Crystals of space group F-43m compared by maximum atomic spin moments

Calculated with r2SCAN in VASP, the maximum atomic spin moments of 8 crystals of space group F-43m are collected in the table below. Before these calculations, all structures were relaxed using PBEsol. Mean atomic mass in the table comes from the chemical formula, not from the calculations.

<table>
<tr><th>crystal</th><th>max. spin moment of an atom (μB)</th><th>mean atomic mass (u)</th></tr>
<tr><td>ErYInCd</td><td>2.78</td><td>121</td></tr>
<tr><td>MnInFeCo</td><td>3.21</td><td>71</td></tr>
<tr><td>CoNiCuRu</td><td>2.16</td><td>71</td></tr>
<tr><td>CoNi2Ru</td><td>2.10</td><td>69</td></tr>
<tr><td>CaMn4ZnSe8</td><td>3.97</td><td>68</td></tr>
<tr><td>Mn2CoGe</td><td>2.97</td><td>60</td></tr>
<tr><td>Ti4FeS8</td><td>3.06</td><td>39</td></tr>
<tr><td>Co5O8</td><td>2.68</td><td>33</td></tr>
</table>

At the top of the maximum atomic spin moment range sits CaMn4ZnSe8 with 3.97 μB. At the bottom is CoNi2Ru with 2.10 μB. Maximum atomic spin moment and mean atomic mass do not appear to be related in any clear way here.